The outward shift of the neighbours and defect formation energy of lutetium vacancies

The 9 lutetium vacancies in the table below were calculated with PBE in VASP, and for each we give the outward shift of the neighbours and defect formation energy.

| crystal | crystal structure | defect | mean outward shift of neighbours (Å) | defect formation energy (eV) |
|---|---|---|---|---|
| LuAlO3 | Cm | Lu vacancy (7-fold site), cell of 29 atoms | 0.2 | 11.7 |
| LuF3 | P-3c1 | Lu vacancy, cell of 23 atoms | 0.2 | 2.4 |
| LuAu | CsCl type | Lu vacancy, cell of 31 atoms | 0.2 | 0.4 |
| Li2LuIn | Heusler | Lu vacancy, cell of 31 atoms | -0.4 | 0.3 |
| Lu2Al3Fe | R-3m | Lu vacancy, cell of 23 atoms | 0.0 | 2.2 |
| RbLuO2 | R-3m | Lu vacancy, cell of 27 atoms | 0.4 | 11.6 |
| Lu2CdS4 | spinel | Lu vacancy, cell of 27 atoms | 0.3 | 8.1 |
| LuS | rock salt | Lu vacancy, cell of 31 atoms | 0.0 | 0.2 |
| RbLuSe2 | R-3m | Lu vacancy, cell of 27 atoms | 0.1 | 8.1 |

Looking at the outward shift of the neighbours, the largest value belongs to the Lu vacancy in RbLuO2 (0.4 Å) and the smallest to the Lu vacancy in Li2LuIn (-0.4 Å). As a rule, though not a strict one, the outward shift of the neighbours increases along with the defect formation energy. The trend does not hold for the Lu vacancy in LuAlO3 and the Lu vacancy in Lu2CdS4. Although the defect formation energy of the Lu vacancy in LuAlO3 is higher (11.7 eV versus 8.1 eV), its outward shift of the neighbours (0.2 Å) is smaller than that of the Lu vacancy in Lu2CdS4 (0.3 Å). The Lu vacancy in RbLuSe2 and the Lu vacancy in LuAu form a further exception. At 8.1 eV, the Lu vacancy in RbLuSe2 has a higher defect formation energy than the Lu vacancy in LuAu, which reaches 0.4 eV. Its outward shift of the neighbours, however, is smaller than that of the Lu vacancy in LuAu, with 0.1 Å against 0.2 Å.

Each defect is neutral, and its energy is defined for atoms exchanged with the pure elements.